Calculated minimum direct gap, surface energy relative to the bulk and H2 and electron affinity, films with (10-10) faces

The minimum direct gap, surface energy relative to the bulk and H2 and electron affinity given here for 8 films with (10-10) faces came from PBEsol calculations run in GPAW 26.7.0.

| crystal | crystal structure | film | minimum direct gap (eV) | surface energy against bulk and H2 (J/m²) | electron affinity (eV) |
|---|---|---|---|---|---|
| SiC(10-10) | wurtzite | 10.7 Å, H-capped | 2.91 | -0.002 | 2.35 |
| Si(10-10) | P6_3/mmc | 16.6 Å, H-capped | 0.50 | 0.201 | 3.92 |
| SiSn(10-10) | P-3m1 | 14.7 Å, H-capped | 0.59 | 0.287 | 3.84 |
| Ge(10-10) | P6_3/mmc | 13.9 Å, H-capped | 0.49 | 0.336 | 3.77 |
| Sn(10-10) | P6_3/mmc | 4.0 Å, H-capped | 1.21 | 0.381 | 3.64 |
| SnC(10-10) | wurtzite | 6.1 Å, H-capped | 2.29 | -0.168 | 2.33 |
| SiGe(10-10) | wurtzite | 6.8 Å, H-capped | 0.99 | 0.238 | 3.56 |
| C(10-10) | P6_3/mmc | 8.7 Å, H-capped | 2.18 | -0.646 | 0.85 |

A larger minimum direct gap tended to go with a smaller electron affinity in this table. An example that did not follow was SiC(10-10) against C(10-10). The minimum direct gap was 2.91 eV for SiC(10-10) and 2.18 eV for C(10-10), yet the electron affinity of SiC(10-10) (2.35 eV) was larger than that of C(10-10) (0.85 eV). Averaged over the 3 crystals that contain carbon, the minimum direct gap was 2.46 eV. For the remaining crystals the mean was 0.76 eV. Of all entries, SiC(10-10) had the largest minimum direct gap, at 2.91 eV, and Ge(10-10) the smallest, at 0.49 eV.